### Computed density of states near the Fermi level and density for crystals that contain germanium

We calculated the density of states near the Fermi level and density of 20 crystals that contain germanium with r2SCAN+SOC in the unnamed plane-wave code, and the results are listed below.

```
crystal     structure  DOS within 0.2 eV of the Fermi level (states/eV per atom)  density (g/cm³)
Ge2BC2         I4/mmm                                                       0.15              4.9
LaAlGe         I4_1md                                                       0.19              5.6
Ge3Sn2C          P3m1                                                       0.08              5.8
TiNbSi2Ge2       F222                                                       0.27              6.3
SrCu2Ge2       I4/mmm                                                       0.31              6.5
BaCuGe3          I4mm                                                       0.20              6.6
SrAg2Ge2       I4/mmm                                                       0.29              6.9
Ti2NbGe6         C222                                                       0.33              7.3
SrPd2Ge2       I4/mmm                                                       0.52              7.4
ScRuGe2       Heusler                                                       0.50              7.7
NiGe             Pnma                                                       0.31              8.2
Zr2TaGe6         C222                                                       0.29              8.5
Pd4SiGe        P4/mmm                                                       0.32              9.2
Ru4SiGe        P4/mmm                                                       1.20              9.3
WMoSi2Ge2        Amm2                                                       0.10              9.4
Ti2Pd3WGe3       Amm2                                                       0.68              9.8
LaIrGe         I4_1md                                                       0.47              9.9
IrRuSiGe         P4mm                                                       0.43             12.1
VIrRuGe          P4mm                                                       0.78             12.6
ThPt2Ge2       P4/nmm                                                       0.36             13.4
```

No crystal here goes above the density of ThPt2Ge2, which is 13.4 g/cm³, or below that of Ge2BC2, which is 4.9 g/cm³. As a rule of thumb, the density of states near the Fermi level tends to be higher where the density is higher. There are exceptions.

Not all crystals follow this pattern. The density is higher for WMoSi2Ge2 (9.4 g/cm³) than for SrCu2Ge2 (6.5 g/cm³), whereas the density of states near the Fermi level of WMoSi2Ge2 (0.10 states/eV per atom) is lower than that of SrCu2Ge2 (0.31 states/eV per atom). With density values of 9.3 g/cm³ and 9.4 g/cm³, Ru4SiGe and WMoSi2Ge2 are hard to tell apart, but their density of states near the Fermi level of 1.20 states/eV per atom and 0.10 states/eV per atom sets them clearly apart. Taking the 3 crystals that contain iridium on their own, their density averages 11.5 g/cm³. For the remaining crystals the mean is 7.8 g/cm³.